**Calculated values of gap between filled and empty levels and maximum atomic spin moment for point defects in crystals that contain oxygen**

We calculate the gap between filled and empty levels and maximum atomic spin moment of 14 point defects in crystals that contain oxygen with PBE in CP2K, and the table below gives the results.

| crystal | crystal structure | defect | gap between filled and empty levels (eV) | max. spin moment of an atom (μB) |
|---|---|---|---|---|
| LaLuO3 | P3m1 | Hf-doped, cell of 30 atoms | 0.29 | 0.3 |
| MgZnO2 | P3m1 | Ag-doped, +0.8% biaxial strain in the (0001) plane, cell of 36 atoms | 0.00 | 0.2 |
| Zr3HfO8 | Pmm2 | V-doped, cell of 24 atoms | 0.22 | 1.0 |
| ScFeBi2O6 | R3 | Cd-doped, cell of 40 atoms | 0.00 | 3.9 |
| SrCu2O2 | I4_1/amd | 12.5% F | 0.13 | 0.2 |
| Ti4SN4O | Cm | C-doped, cell of 30 atoms | 0.56 | 0.6 |
| PbSbClO2 | Cmcm | Ga-doped, cell of 30 atoms | 0.62 | 0.7 |
| ZrHf3O8 | P-4m2 | Zr vacancy, cell of 47 atoms | 0.35 | 0.7 |
| Ba2ZrSnO6 | P4/mmm | V-doped, cell of 40 atoms | 0.49 | 1.1 |
| BaTiO3 | P4mm | Ba vacancy, cell of 29 atoms | 0.00 | 0.0 |
| LaYTa2O8 | P2 | Ta vacancy (site 2 of 2), cell of 23 atoms | 0.38 | 0.3 |
| YBi2ClO4 | P4/mmm | Sn-doped, cell of 32 atoms | 0.66 | 0.6 |
| VInO4 | Cmcm | 16.7% Sn | 0.18 | 0.5 |
| Na2FeO4 | Cmcm | Na vacancy (6-fold site), cell of 27 atoms | 0.00 | 1.2 |

For these crystals, the gap between filled and empty levels tells us little about the maximum atomic spin moment: the two show no clear relation.